For 10 crystals that contain zinc, the shear modulus, longitudinal speed of sound and elastic constant C11 were calculated with PET-OMat-S, using UPET, and the results are collected in the following table.

```
crystal             shear modulus (GPa)  longitudinal speed of sound (km/s)  C11 (GPa)
Mg3Zn2CdSe6 (P3m1)                   18                               4.147         73
Zn2CdSe2S (I-4m2)                    24                               4.179         92
Zn5Te2S3 (R3m)                       26                               4.302         88
Zn5HgSe2S4 (P3m1)                    27                               4.385         96
MgZn2Se2S (I-4m2)                    24                               4.614         95
CaZnNiP2 (I-4m2)                     28                               4.810        159
MnZnGe (P4/nmm)                      51                               4.927        159
ZnRu2Sn (P4/mmm)                     74                               5.098        250
ZnSnN2 (P3m1)                        63                               5.752        228
ZnSiN2 (P3m1)                        90                               7.756        291
```

On the whole, a higher elastic constant C11 is accompanied by a higher longitudinal speed of sound, though some exceptions occur. Exceptions do occur. For Zn2CdSe2S, an elastic constant C11 of 92 GPa is found together with a longitudinal speed of sound of 4.179 km/s, and for Zn5Te2S3, an elastic constant C11 of 88 GPa together with a longitudinal speed of sound of 4.302 km/s. Thus Zn2CdSe2S has the higher elastic constant C11, but its longitudinal speed of sound is lower.